**Calculated elastic constant C11 and elastic constant C12 of crystals that contain carbon**

The following table gathers calculated values of the elastic constant C11 and elastic constant C12 for 10 crystals that contain carbon. All of them come from PET-OMat-S calculations carried out in UPET.

| crystal | structure | C11 (GPa) | C12 (GPa) |
|---|---|---|---|
| CaP2C | R-3m | 37 | 19 |
| Ge3Pb2C3 | P3m1 | 235 | 59 |
| Cr3Al2WC2 | P3m1 | 322 | 82 |
| Si5Ge2C3 | I-4m2 | 171 | 82 |
| FeNiC2O6 | R-3 | 238 | 87 |
| YGa2Ni2C | I4/mmm | 143 | 126 |
| Hf3CN | R-3 | 340 | 127 |
| TiTa2CN2 | P-6m2 | 518 | 144 |
| HfCo3C | Pm-3m | 356 | 157 |
| Ta3NbC2N2 | P3m1 | 267 | 178 |

Of the crystals in the table, Ta3NbC2N2 has the highest elastic constant C12, at 178 GPa, and CaP2C the lowest, at 19 GPa. On the whole, the elastic constant C12 is higher in crystals whose elastic constant C11 is higher, although not in every case.

A counterexample is provided by Cr3Al2WC2 and YGa2Ni2C. With an elastic constant C11 of 322 GPa, Cr3Al2WC2 lies above YGa2Ni2C at 143 GPa, but its elastic constant C12, at 82 GPa, is lower than the 126 GPa found for YGa2Ni2C. Another case is Hf3CN compared with Ta3NbC2N2. Although Hf3CN has a higher elastic constant C11 (340 GPa versus 267 GPa), its elastic constant C12 (127 GPa) is lower than that of Ta3NbC2N2 (178 GPa). A useful split is between the 3 crystals that contain nitrogen and the others. The mean elastic constant C12 is 150 GPa for the former and 87 GPa for the latter.